This report covers 6 point defects in crystals that contain oxygen. Their change in volume per atom, maximum gap near the Fermi level and distance to the site's neighbours were obtained from PBEsol calculations carried out in the unnamed code and are given in the following table.

| crystal | crystal structure | defect | change in volume (%) | max. gap near the Fermi level (eV) | mean distance to neighbours (Å) |
|---|---|---|---|---|---|
| MgZn2O3 | P3m1 | Ga-doped, cell of 48 atoms | 0.596 | 0.837 | 1.89 |
| Al2O3 | R-3c | Se-doped, cell of 40 atoms | 2.739 | 1.494 | 2.20 |
| TiO2 | P4_2/mnm | Sn-doped, cell of 24 atoms | 2.289 | 1.885 | 2.05 |
| BaTiO3 | R3m | Y-doped, cell of 35 atoms | -2.571 | 2.080 | 2.73 |
| SrCaO4 | C2 | Ba-doped, cell of 54 atoms | 1.058 | 3.043 | 2.68 |
| BaWO4 | I4_1/a | Ca-doped, cell of 24 atoms | -5.484 | 4.480 | 2.57 |

Crystals with a larger maximum gap near the Fermi level tend to have a larger distance to the site's neighbours as well, although the relation is not strict. One departure from the trend concerns Ca-doped BaWO4 and Y-doped BaTiO3. With a maximum gap near the Fermi level of 4.480 eV, Ca-doped BaWO4 lies above Y-doped BaTiO3 at 2.080 eV, but its distance to the site's neighbours, 2.57 Å, is smaller than that of Y-doped BaTiO3, 2.73 Å. Of the crystals in the table, Y-doped BaTiO3 has the largest distance to the site's neighbours, at 2.73 Å, and Ga-doped MgZn2O3 the smallest, at 1.89 Å.